## Volume per atom and density of states near the Fermi level of crystals of the CsCl type

The table lists volume per atom and density of states near the Fermi level for 14 crystals of the CsCl type. All values were calculated with PBE in SIESTA. The volumes here come from PBE. They are usually slightly larger than measured, and the densities slightly lower.

```
crystal  volume per atom (Å³)  DOS within 0.2 eV of the Fermi level (states/eV per atom)
ZnAg                   15.852                                                        0.2
MgAl                   19.598                                                        0.4
GaNi                   12.538                                                        0.5
GaPb                   26.702                                                        0.5
NiGe                   13.142                                                        0.5
SiSn                   21.870                                                        0.6
SnPb                   30.991                                                        0.6
NbCo                   14.704                                                        0.7
NaS                    19.991                                                        0.9
GaRu                   14.017                                                        1.0
LaHg                   29.214                                                        1.3
TaRu                   16.011                                                        1.6
TiPd                   15.973                                                        1.6
VRu                    13.673                                                        1.6
```

The volume per atom is largest for SnPb (30.991 Å³) and smallest for GaNi (12.538 Å³). The density of states near the Fermi level and the volume per atom show no clear relation in this table. Of the crystals in the table, 3 contain ruthenium. Mean volume per atom of this group: 14.567 Å³. Mean volume per atom of the others: 20.052 Å³.